## Density and electronic permittivity of crystals of three elements

The table we put together listed the density and electronic permittivity of 8 crystals of three elements, all calculated with PBEsol in the unnamed plane-wave code.

| crystal | density (g/cm³) | electronic relative permittivity |
|---|---|---|
| SrTiO3 (I4/mcm) | 5.18 | 6.325 |
| RbPbI3 (Cmcm) | 5.26 | 5.192 |
| LaInO3 (R-3c) | 7.20 | 4.969 |
| ScSbO3 (R3m) | 4.91 | 4.862 |
| HfSnO4 (Pnc2) | 8.30 | 4.716 |
| LaVO4 (I4_1/amd) | 4.71 | 4.250 |
| MoSnO5 (Pmc2_1) | 4.32 | 3.953 |
| GeSnO4 (P6_3mc) | 2.87 | 2.557 |

Looking down the electronic permittivity column, SrTiO3 came out on top with 6.325, while GeSnO4 was at the other end with 2.557. There was a rough trend: a higher density tended to come with a higher electronic permittivity. One exception was HfSnO4 against SrTiO3. HfSnO4 had the higher density (8.30 g/cm³ against 5.18 g/cm³), yet its electronic permittivity was lower, 4.716 against 6.325. We grouped together the 3 crystals that contain tin. Their electronic permittivity averaged 3.742, while the other crystals averaged 5.120.